**Crystals that contain iodine: band gap and formation energy**

What follows is a table of 9 crystals that contain iodine. The band gap and formation energy given for each were calculated in GPAW 26.7.0 with r2SCAN.

| crystal | band gap (eV) | formation energy (eV/atom) |
|---|---|---|
| Li8ICl7 (Fm-3m) | 5.75 | -1.96 |
| Cs2ZrI3Br3 (R3m) | 2.32 | -1.85 |
| Hg2ICl (I4mm) | 2.28 | -0.59 |
| Ga4I7 (R-3m) | 1.06 | -0.56 |
| Cd2PI (P3m1) | 0.44 | -0.38 |
| ScSb2S4I (P4/mmm) | 0.00 | -0.70 |
| Pb4CI4 (I4/mmm) | 0.00 | -0.02 |
| PdPtAsI (P3m1) | 0.00 | -0.11 |
| Cd4CI4 (I4/mmm) | 0.00 | 0.07 |

Cs2ZrI3Br3 and Hg2ICl have nearly the same band gap, 2.32 eV and 2.28 eV, but clearly different formation energy: -1.85 eV/atom for Cs2ZrI3Br3 and -0.59 eV/atom for Hg2ICl. As a broad tendency, the crystals with the larger band gap are those with the lower formation energy, but the tendency admits exceptions. Exceptions exist, and Cd2PI and ScSb2S4I provide one. Although Cd2PI has the larger band gap of the two, 0.44 eV against 0.00 eV, its formation energy of -0.38 eV/atom is higher than that of ScSb2S4I, -0.70 eV/atom.